The table below gives the band gap and surface energy of 16 films that contain tellurium. All values were calculated with PBE in VASP 6.6.1.

| crystal | crystal structure | film | band gap (eV) | surface energy (J/m²) |
|---|---|---|---|---|
| MnCdTe2(11-20) | P-3m1 | 4.2 Å | 0.460 | 0.05 |
| Sn4PbTe5(110) | I4/mmm | 12.9 Å | 0.612 | 0.09 |
| SnTe(001) | rock salt | 19.2 Å | 0.445 | 0.13 |
| ZnCdTe2(11-20) | P3m1 | 11.3 Å | 1.515 | 0.15 |
| Pb2TeS(11-20) | R-3m | 4.4 Å | 1.529 | 0.16 |
| MgCd3HgTe5(100) | Imm2 | 4.7 Å | 1.598 | 0.17 |
| HgTe(10-10) | P3_221 | 6.9 Å | 0.640 | 0.17 |
| TaTe4(110) | P4/mcc | 14.1 Å | 0.000 | 0.17 |
| CdTe(10-10) | wurtzite | 8.1 Å | 1.371 | 0.18 |
| Au2Ge2Te5(11-20) | P-3m1 | 4.2 Å | 0.000 | 0.18 |
| Zn2Cd3TeSe4(010) | Cm | 4.3 Å | 2.030 | 0.19 |
| Cd4HgTe5(100) | Imm2 | 7.0 Å | 1.272 | 0.20 |
| MgZnTe2(11-20) | P3m1 | 8.9 Å | 2.168 | 0.22 |
| KNaTe(001) | Pnma | 14.1 Å | 1.797 | 0.27 |
| NiPdTeSe(11-20) | P3m1 | 4.0 Å | 0.000 | 0.28 |
| ZrSnTe(100) | P4/nmm | 4.1 Å | 0.000 | 0.59 |

No crystal in the table exceeds the surface energy of ZrSnTe(100), which is 0.59 J/m², and none falls below that of MnCdTe2(11-20), which is 0.05 J/m². The surface energy does not follow the band gap in any clear way here.